Density and volume per atom across crystals that contain chlorine

Listed are 12 crystals that contain chlorine with their density and volume per atom, as calculated with PBE in the unnamed plane-wave code. The mean atomic mass is not a calculated result but follows from the formula.

```json
[
  {"crystal": "K4BeCl3 (Im-3m)", "density (g/cm³)": 1.88, "mean atomic mass (u)": 33.97, "volume per atom (Å³)": 30.0},
  {"crystal": "SnCl3 (ReO3 type)", "density (g/cm³)": 2.64, "mean atomic mass (u)": 56.27, "volume per atom (Å³)": 35.4},
  {"crystal": "Be2SbCl (P6/mmm)", "density (g/cm³)": 3.15, "mean atomic mass (u)": 43.81, "volume per atom (Å³)": 23.1},
  {"crystal": "Zr2GeCl4 (P6mm)", "density (g/cm³)": 3.26, "mean atomic mass (u)": 56.70, "volume per atom (Å³)": 28.8},
  {"crystal": "CaBiCl3 (cubic perovskite)", "density (g/cm³)": 3.27, "mean atomic mass (u)": 71.08, "volume per atom (Å³)": 36.1},
  {"crystal": "BaGaSiCl (P4/mmm)", "density (g/cm³)": 3.34, "mean atomic mass (u)": 67.65, "volume per atom (Å³)": 33.6},
  {"crystal": "ZrCl5 (P6/mmm)", "density (g/cm³)": 3.43, "mean atomic mass (u)": 44.75, "volume per atom (Å³)": 21.7},
  {"crystal": "MgAuCl3 (cubic perovskite)", "density (g/cm³)": 4.16, "mean atomic mass (u)": 65.53, "volume per atom (Å³)": 26.1},
  {"crystal": "Cd3Cl3O (Pm-3m)", "density (g/cm³)": 4.97, "mean atomic mass (u)": 65.65, "volume per atom (Å³)": 21.9},
  {"crystal": "Cu2Cl (antifluorite)", "density (g/cm³)": 5.18, "mean atomic mass (u)": 54.18, "volume per atom (Å³)": 17.4},
  {"crystal": "MoCl (R-3m)", "density (g/cm³)": 5.75, "mean atomic mass (u)": 65.70, "volume per atom (Å³)": 19.0},
  {"crystal": "Zr4Cl (Pm-3m)", "density (g/cm³)": 5.90, "mean atomic mass (u)": 80.07, "volume per atom (Å³)": 22.5}
]
```

Where the volume per atom is larger, the density is mostly lower. CaBiCl3 departs from this. Its volume per atom is larger than that of K4BeCl3 (36.1 Å³ against 30.0 Å³), yet its density is higher (3.27 g/cm³ against 1.88 g/cm³). Although CaBiCl3 has the larger volume per atom, it is the denser of the two because its atoms are heavier on average, 71.08 u against 33.97 u for K4BeCl3. The tendency also fails for BaGaSiCl and Be2SbCl. With volume per atom values of 33.6 Å³ and 23.1 Å³, BaGaSiCl has the larger volume per atom, yet its density, 3.34 g/cm³, is higher than that of Be2SbCl, 3.15 g/cm³. The heavier atoms of BaGaSiCl, 67.65 u on average against 43.81 u for Be2SbCl, explain why it is denser than Be2SbCl although its volume per atom is larger. CaBiCl3 has the largest volume per atom in the table, 36.1 Å³. The smallest volume per atom, 17.4 Å³, belongs to Cu2Cl.